For 7 point defects in crystals that contain oxygen we now have gap between filled and empty levels and maximum atomic spin moment, calculated at the TASK level in GPAW 26.7.0. They are all in the table. The crystal structures were relaxed beforehand with PBEsol.

<table>
<tr><th>crystal</th><th>crystal structure</th><th>defect</th><th>gap between filled and empty levels (eV)</th><th>max. spin moment of an atom (μB)</th></tr>
<tr><td>PbTiO3</td><td>P4mm</td><td>25% Bi</td><td>0.5</td><td>0.2</td></tr>
<tr><td>ZrO2</td><td>P4_2/nmc</td><td>Ni-doped, cell of 24 atoms</td><td>0.1</td><td>2.2</td></tr>
<tr><td>Al2O3</td><td>C2/m</td><td>16.7% N</td><td>1.5</td><td>0.3</td></tr>
<tr><td>ScAl2GaO6</td><td>R3</td><td>Sn-doped, cell of 40 atoms</td><td>0.9</td><td>0.4</td></tr>
<tr><td>SrTiO3</td><td>I4/mcm</td><td>Re-doped, cell of 40 atoms</td><td>0.0</td><td>2.8</td></tr>
<tr><td>Li3CrO4</td><td>Pmn2_1</td><td>6.25% F</td><td>0.2</td><td>1.9</td></tr>
<tr><td>SiGeSn2O8</td><td>Cmmm</td><td>Sn vacancy, cell of 23 atoms</td><td>0.0</td><td>0.6</td></tr>
</table>

There is a general tendency for a larger gap between filled and empty levels to come with a smaller maximum atomic spin moment. Compare Ni-doped ZrO2 with the Sn vacancy in SiGeSn2O8: gap between filled and empty levels is 0.1 eV and 0.0 eV, maximum atomic spin moment is 2.2 μB and 0.6 μB. So Ni-doped ZrO2 has the larger gap between filled and empty levels but the larger maximum atomic spin moment.